Below are 6 point defects in crystals that contain silicon with their distance to the site's neighbours, substitution energy and change in volume per atom. Each value was computed in SevenNet at the SevenNet-0 level.

<table>
<tr><th>crystal</th><th>crystal structure</th><th>defect</th><th>mean distance to neighbours (Å)</th><th>substitution energy (eV)</th><th>change in volume (%)</th></tr>
<tr><td>SiC</td><td>P3m1</td><td>N-doped, cell of 40 atoms</td><td>1.91</td><td>-1.5</td><td>-0.45</td></tr>
<tr><td>CaMnSi</td><td>P4/nmm</td><td>Ge-doped, cell of 24 atoms</td><td>2.51</td><td>0.0</td><td>0.55</td></tr>
<tr><td>PdSi</td><td>P2_13</td><td>Sn-doped, cell of 32 atoms</td><td>3.06</td><td>0.2</td><td>3.48</td></tr>
<tr><td>Ta5Si3</td><td>I4/mcm</td><td>Sb-doped, cell of 32 atoms</td><td>2.89</td><td>1.1</td><td>1.58</td></tr>
<tr><td>SiGe</td><td>Cm</td><td>Mn-doped, cell of 36 atoms</td><td>2.31</td><td>1.5</td><td>-0.01</td></tr>
<tr><td>NiSi2</td><td>fluorite</td><td>Bi-doped, cell of 48 atoms</td><td>2.83</td><td>4.4</td><td>4.76</td></tr>
</table>

- In most cases, where the change in volume per atom is larger, the distance to the site's neighbours is larger.
- Bi-doped NiSi2 goes against this. Its change in volume per atom is larger than that of Sn-doped PdSi (4.76 % against 3.48 %). Yet its distance to the site's neighbours is smaller (2.83 Å against 3.06 Å).
- Top of the range in change in volume per atom: Bi-doped NiSi2, 4.76 %. Bottom: N-doped SiC, -0.45 %.

Defect energies here are for neutral defects. Atoms are exchanged with the pure elements.